This table lists 9 tin-doped crystals that contain arsenic together with their density of states near the Fermi level, substitution energy and distance to the site's neighbours, each computed with r2SCAN as implemented in VASP 6.6.1.

\begin{tabular}{lrrrrr}
\hline
crystal & crystal structure & defect & DOS within 0.4 eV of the Fermi level (states/eV per atom) & substitution energy (eV) & mean distance to neighbours (Å) \\
\hline
In2SbAs & R3m & Sn-doped, cell of 28 atoms & 0.17 & 0.996 & 2.7664 \\
ZrCuSiAs & P4/nmm & Sn-doped, cell of 32 atoms & 0.20 & 1.696 & 2.7216 \\
Cu3AsS4 & P-43m & Sn-doped, cell of 32 atoms & 0.37 & -1.298 & 2.4354 \\
BaCu2As2 & I4/mmm & Sn-doped, cell of 25 atoms & 0.40 & 0.709 & 2.6317 \\
In2Pt8As & P4/mmm & Sn-doped, cell of 44 atoms & 0.41 & 0.151 & 2.8457 \\
Rh2As & antifluorite & Sn-doped, cell of 24 atoms & 0.42 & 1.162 & 2.5925 \\
SrPd2As2 & I4/mmm & Sn-doped, cell of 25 atoms & 0.42 & 0.273 & 2.6986 \\
NbMoAs2 & P-3m1 & Sn-doped, cell of 32 atoms & 0.46 & 1.561 & 2.7468 \\
Ru4AsP & P4mm & Sn-doped, cell of 24 atoms & 0.93 & 1.137 & 2.7069 \\
\hline
\end{tabular}

Of the crystals considered, Sn-doped In2Pt8As has the largest distance to the site's neighbours, at 2.8457 Å, whereas Sn-doped Cu3AsS4 has the smallest, at 2.4354 Å. The data provide no clear evidence of a correlation between the substitution energy and the distance to the site's neighbours. A mean distance to the site's neighbours of 2.5962 Å is obtained for the 3 crystals that contain copper, as opposed to 2.7262 Å for the rest of the set.